We calculated the defect formation energy, gap between filled and empty levels and maximum shift of a host atom of 15 point defects in crystals that contain selenium with rVV10, using the unnamed plane-wave code, and collected the results in the table below.

| crystal | crystal structure | defect | defect formation energy (eV) | gap between filled and empty levels (eV) | max. shift of a host atom (Å) |
|---|---|---|---|---|---|
| WMoSe4 | P-6m2 | Se interstitial, cell of 25 atoms | 3.863 | 0.000 | 0.330 |
| W4Te7Se | P3m1 | W vacancy (site 4 of 4), cell of 35 atoms | 2.506 | 0.000 | 0.212 |
| WMoTeSe3 | Cm | Mo vacancy (next to 4 Se and 2 Te), cell of 23 atoms | 3.674 | 0.000 | 0.182 |
| WSe2 | P6_3/mmc | W vacancy, cell of 23 atoms | 4.074 | 0.000 | 0.115 |
| Al3Ga5Se4S4 | P3m1 | Ga-on-S antisite (site 2 of 4), cell of 48 atoms | 3.080 | 0.000 | 0.208 |
| In3GeSbSe7 | P3m1 | Se vacancy (site 4 of 7), cell of 35 atoms | 1.744 | 0.000 | 0.244 |
| CdPbSeS | R3m | Pb vacancy, cell of 27 atoms | 2.268 | 0.000 | 0.427 |
| TiSnSeS3 | P3m1 | Se-on-S antisite (site 1 of 6), cell of 36 atoms | 0.504 | 0.019 | 0.188 |
| Mo2Te2SeS | Cm | Te vacancy (site 1 of 4), cell of 23 atoms | 2.393 | 0.071 | 0.107 |
| Ge3SnSe2S2 | Pm | Ge-on-S antisite (next to 1 Ge and 2 Sn), cell of 32 atoms | 2.743 | 0.131 | 0.259 |
| Bi2Sb2Te3Se3 | R3m | Se vacancy (site 2 of 3), cell of 29 atoms | 2.017 | 0.233 | 0.233 |
| WMo2Te4Se2 | P-6m2 | Mo-on-W antisite, cell of 36 atoms | -0.452 | 0.513 | 0.010 |
| HfSnSeS3 | P3m1 | Se-on-Sn antisite, cell of 24 atoms | 2.053 | 0.529 | 0.017 |
| Ge4Se3S | Pm | Se-on-Ge antisite (site 3 of 4), cell of 32 atoms | 1.693 | 0.588 | 0.548 |
| WMo3Te4Se4 | Imm2 | W-on-Mo antisite (next to 3 Se and 3 Te), cell of 24 atoms | 0.506 | 0.714 | 0.014 |

For the Se vacancy in Bi2Sb2Te3Se3 the defect formation energy is 2.017 eV and for the Se-on-Sn antisite in HfSnSeS3 it is 2.053 eV, which is nearly the same. The gaps between filled and empty levels differ clearly, though, at 0.233 eV and 0.529 eV. There is a tendency for a higher defect formation energy to come with a smaller gap between filled and empty levels, with some exceptions. For the Ge-on-S antisite in Ge3SnSe2S2 against the Se vacancy in In3GeSbSe7 it works the other way: the higher defect formation energy belongs to the Ge-on-S antisite in Ge3SnSe2S2 (2.743 eV against 1.744 eV), but the gap between filled and empty levels of the Ge-on-S antisite in Ge3SnSe2S2 is larger (0.131 eV against 0.000 eV).

Defect energies are given for neutral defects, with atoms exchanged with the pure elements.